The table below lists density, formation energy and mean nearest-neighbour distance for 11 crystals that contain gallium, all calculated at the SevenNet-0+D3(BJ) level with SevenNet. These calculations leave open whether all the crystals can be made, and some are known only on paper.

| crystal | structure | density (g/cm³) | formation energy (eV/atom) | mean nearest-neighbour distance (Å) |
|---|---|---|---|---|
| Sc2AlGaO6 | R3 | 4.5 | −3.0717 | 1.941 |
| LuAl2GaO6 | C2/m | 5.7 | −2.9303 | 1.850 |
| BaAlGaO4 | P6_3 | 4.5 | −2.7153 | 1.929 |
| ScGa2Cu3O6 | C2/m | 5.6 | −1.7076 | 1.895 |
| GaAlN2 | Pm | 4.7 | −1.0781 | 1.909 |
| GaIn3Se2S2 | Pm | 4.9 | −0.5592 | 2.499 |
| Ga2In2TeSe3 | P3m1 | 5.4 | −0.4524 | 2.601 |
| AlGa3P4 | Cm | 3.7 | −0.4514 | 2.353 |
| Al2Ga2SbAs3 | Cm | 4.7 | −0.3062 | 2.475 |
| GaInP2 | Cm | 4.5 | −0.2603 | 2.409 |
| AlGa2Sb3 | P3m1 | 5.1 | −0.0902 | 2.657 |

No clear connection between density and formation energy appears in these results. Among these crystals, LuAl2GaO6 has the highest density (5.7 g/cm³) and AlGa3P4 the lowest (3.7 g/cm³).